### Results for crystals of three elements: band gaps

For 14 crystals of three elements I calculated the band gaps with G0W0@PBE, using VASP, and the following table sets out the results. The geometries used here come from an earlier relaxation with PBE, which is a different method. Unlike the other values, the mean atomic mass follows from the chemical formula and not from the calculations.

| crystal | band gap (eV) | mean atomic mass (u) |
|---|---|---|
| AlAgO2 (P6_3/mmc) | 2.593 | 42 |
| Zr3HfO8 (Pmmm) | 4.819 | 48 |
| Al4Sb3P (P-43m) | 1.345 | 63 |
| Ga3AsP2 (Imm2) | 1.895 | 58 |
| NbBO4 (I4_1/amd) | 3.948 | 28 |
| HgHF (half-Heusler) | 1.201 | 74 |
| Al3InO6 (R3) | 5.582 | 29 |
| ScInN2 (Pmmn) | 2.346 | 47 |
| ScGa3O6 (R3) | 4.630 | 35 |
| TaAlO4 (P-4m2) | 4.417 | 45 |
| GaAlN2 (I-42d) | 4.074 | 31 |
| HfSi4C5 (P3m1) | 1.741 | 35 |
| Si2Ge3Sn (I-4m2) | 0.690 | 65 |
| GaPO4 (I-4) | 7.696 | 27 |

On the whole, crystals with a larger band gap have a lower mean atomic mass, though the rule is not strict. I would point to Zr3HfO8 and HfSi4C5 as a case that goes against this. Although Zr3HfO8 has the larger band gap (4.819 eV, compared with 1.741 eV), its mean atomic mass (48 u) is higher than that of HfSi4C5 (35 u). Another exception I want to point out is ScGa3O6 against NbBO4: ScGa3O6 has the larger band gap (4.630 eV versus 3.948 eV), but its mean atomic mass of 35 u is higher than the 28 u of NbBO4.